For 8 films with (0001) faces that contain tungsten, the mean nearest-neighbour distance and surface energy were obtained from EAM calculations carried out in LAMMPS, and the results are compiled below.

| crystal | crystal structure | film | mean nearest-neighbour distance (Å) | surface energy (J/m²) |
|---|---|---|---|---|
| TaW3(0001) | R-3m | 3.7 Å | 2.5983 | 3.06 |
| WMo3(0001) | R-3m | 4.6 Å | 2.6125 | 2.94 |
| W3Mo(0001) | R-3m | 3.7 Å | 2.6471 | 2.88 |
| WMo2(0001) | CdI2 type | 5.4 Å | 2.6507 | 2.88 |
| ReW4(0001) | R-3m | 9.1 Å | 2.6642 | 3.06 |
| TiW4(0001) | R-3m | 9.2 Å | 2.6879 | 3.30 |
| W4Mo(0001) | R-3m | 13.7 Å | 2.6932 | 3.34 |
| W2Mo5(0001) | R-3m | 19.0 Å | 2.6968 | 2.73 |

The surface energies range from 2.73 J/m² for W2Mo5(0001) to 3.34 J/m² for W4Mo(0001). A clear connection between mean nearest-neighbour distance and surface energy cannot be established from these data. The mean surface energy is 2.95 J/m² for the 5 members that contain molybdenum and 3.14 J/m² for the remainder of the set.